Calculated transverse speed of sound and shear modulus for crystals that contain magnesium

The table below lists the transverse speed of sound and shear modulus of 10 crystals that contain magnesium, all calculated with MACE-MPA-0 in MACE 0.3.16.

```
crystal,structure,transverse speed of sound (km/s),shear modulus (GPa)
MgSiN2,P3m1,3.8,43.30
Mg2Zn2Ge3SnO12,R3,3.5,67.69
Mg2ZnGeO4,P2/m,3.1,47.14
Mg5SeS4,Cm,2.9,18.55
MgZnS2,R3m,2.8,23.84
Mg2Zn2CdO5,R3m,2.8,36.88
MgCdO2,Cm,2.4,28.48
Mg2ZnCdSeS3,Amm2,2.4,19.59
Mg4HgSe2S3,R3m,2.1,15.44
MgAg,R-3m,2.0,21.98
```

In general, the transverse speed of sound and the shear modulus go up together, although not in every case. This does not hold for Mg5SeS4 and MgCdO2, though: the transverse speed of sound of Mg5SeS4 is higher (2.9 km/s compared with 2.4 km/s), yet its shear modulus is lower than that of MgCdO2 (18.55 GPa compared with 28.48 GPa).